Crystals of space group Fm-3m: formation energy, volume per atom and density

The table lists formation energy, volume per atom and density for 8 crystals of space group Fm-3m. We compute every value with PET-OMAD-S, running UPET.

| crystal | formation energy (eV/atom) | volume per atom (Å³) | density (g/cm³) |
|---|---|---|---|
| Cs2TeCl6 | -1.3712 | 31.6 | 3.54 |
| Cs3ScBr6 | -1.8910 | 41.8 | 3.67 |
| Cs3LuBr6 | -1.8126 | 43.6 | 4.01 |
| Ba2SbAsS6 | -0.9017 | 24.0 | 4.59 |
| Cs2TaNbS6 | -1.0666 | 23.0 | 5.29 |
| V3Al | -0.0789 | 13.4 | 5.56 |
| TiTa3 | 0.0257 | 17.3 | 14.17 |
| CuPt7 | -0.0714 | 14.6 | 20.33 |

When the formation energy goes up, the volume per atom mostly goes down. Compare TiTa3 with V3Al. With 0.0257 eV/atom against -0.0789 eV/atom, TiTa3 has the higher formation energy, yet its volume per atom of 17.3 Å³ comes out larger than the 13.4 Å³ we find for V3Al.